### Table of band gap, ionisation energy, electron affinity and surface energy for films that contain barium

The table lists the band gap, ionisation energy, electron affinity and surface energy of 13 films that contain barium, calculated with r2SCAN in GPAW.

| crystal | crystal structure | film | band gap (eV) | ionisation energy (eV) | electron affinity (eV) | surface energy (J/m²) |
|---|---|---|---|---|---|---|
| Ba2TlPCl2(11-20) | P-6m2 | 4.4 Å | 0.69 | 2.995 | 2.30 | 0.360 |
| BaCd2As2(10-11) | P-3m1 | 6.9 Å | 0.83 | 4.331 | 3.50 | 0.715 |
| BaAgAs(11-20) | P6_3/mmc | 4.6 Å | 1.02 | 3.454 | 2.43 | 0.723 |
| Ba2Si(111) | antifluorite | 13.9 Å | 0.41 | 1.965 | 1.55 | 0.345 |
| Ba2YTaO6(110) | Fm-3m | 8.9 Å | 2.63 | 5.443 | 2.81 | 1.518 |
| BaMoS4(001) | I4_1/a | 4.1 Å | 1.95 | 6.126 | 4.18 | 0.200 |
| BaH2(100) | Pnma | 9.9 Å | 3.21 | 4.987 | 1.78 | 0.428 |
| BaCdPF(100) | P4/nmm | 6.6 Å | 1.03 | 3.756 | 2.73 | 0.765 |
| BaClF(100) | P4/nmm | 8.7 Å | 5.88 | 6.593 | 0.72 | 0.484 |
| BaCl2(001) | Pnma | 4.7 Å | 6.29 | 8.143 | 1.86 | 0.213 |
| Ba2S3(110) | I4_1md | 4.2 Å | 2.18 | 4.368 | 2.19 | 0.389 |
| Ba2CaMoO6(110) | Fm-3m | 8.8 Å | 2.17 | 5.294 | 3.12 | 1.069 |
| BaNa2S2(11-20) | P-3m1 | 13.6 Å | 3.01 | 4.544 | 1.54 | 0.574 |

With some exceptions, the crystals with a larger band gap are also those with a higher ionisation energy. Compared with BaMoS4(001), BaNa2S2(11-20) has a larger band gap (3.01 eV against 1.95 eV) and nevertheless a lower ionisation energy (4.544 eV against 6.126 eV). Among the listed crystals, the ionisation energy is highest for BaCl2(001) (8.143 eV) and lowest for Ba2Si(111) (1.965 eV).